### Table: elastic constant C11, Poisson's ratio and linear thermal expansion coefficient at 300 K of crystals of space group I-4m2

The table lists elastic constant C11, Poisson's ratio and linear thermal expansion coefficient at 300 K for 8 crystals of space group I-4m2, calculated with PBEsol in VASP.

```
crystal,C11 (GPa),Poisson's ratio,linear thermal expansion at 300 K (×10⁻⁶/K)
AlB2As3,223,0.220,4.4
Al2InAs2N,148,0.319,5.3
Al2InAs2P,128,0.286,4.0
AlIn4P5,125,0.289,3.4
In3As2P,102,0.295,4.9
AlIn2Sb2P,94,0.286,4.7
Cd2HgSe3,77,0.369,3.8
Mg2ZnTe3,65,0.341,5.5
```

The Poisson's ratio and the linear thermal expansion coefficient at 300 K show no clear relation in this table.

Calculations like these leave open whether each crystal can be made. A few have never existed outside of paper.